## Calculated band gaps for crystals that contain lanthanum

For 12 crystals that contain lanthanum, band gaps were computed using LDA in Quantum ESPRESSO 7.5, and the results are collected below. Relaxation of the structures was done separately, with r2SCAN, before the runs listed here. Mean atomic mass follows from the chemical formula alone and is given for comparison.

```
crystal,structure,mean atomic mass (u),band gap (eV)
Ba2LaTaO6,R-3,69.1,3.63
LaNi2Ge2,I4/mmm,80.3,0.00
La2InNi2,P4/mbm,102.0,0.00
LaBr3,P6_3/m,94.7,3.11
LaSc4AlN6,C2/m,35.8,0.33
LaCu2Ge2,I4/mmm,82.3,0.00
La2CdS4,spinel,74.1,0.91
LaCrSe3,R-3c,85.6,0.00
La3TiAl2O9,Cmmm,44.2,0.00
LaCrS3,R-3c,57.4,0.41
LaTiAlPbO6,F-43m,51.7,2.55
La6Ag2SiGeS14,P3,66.6,1.82
```

Averaged over the 3 crystals that contain oxygen, the band gap is 2.06 eV, against 0.73 eV for the rest. Within this set, the band gap cannot be read off from the mean atomic mass.

Caution: being calculated does not mean a crystal can be made. Some in this list exist only on paper.